## Crystals with the hcp structure, calculated Fermi velocity, density and lattice parameter a

This table contains 7 crystals with the hcp structure and their Fermi velocity, density and lattice parameter a, each calculated with LDA in GPAW.

```
crystal  mean Fermi velocity (×10⁵ m/s)  density (g/cm³)   a (Å)
Li                                 7.47              0.6  3.0012
Mo                                 5.18             10.5  2.7146
Sn                                12.59              7.7  3.3404
Ni                                 2.01              9.7  2.4193
Ca                                 2.94              1.7  3.7686
Zn                                14.69              8.1  2.5718
La                                 3.80              7.0  3.5769
```

In most cases, a larger lattice parameter a goes with a lower density. The tendency does not hold for La and Li. The lattice parameter a of La is larger, 3.5769 Å against 3.0012 Å, but its density, 7.0 g/cm³, is higher than that of Li, 0.6 g/cm³. The largest lattice parameter a in the table belongs to Ca, at 3.7686 Å. The smallest lattice parameter a belongs to Ni, at 2.4193 Å.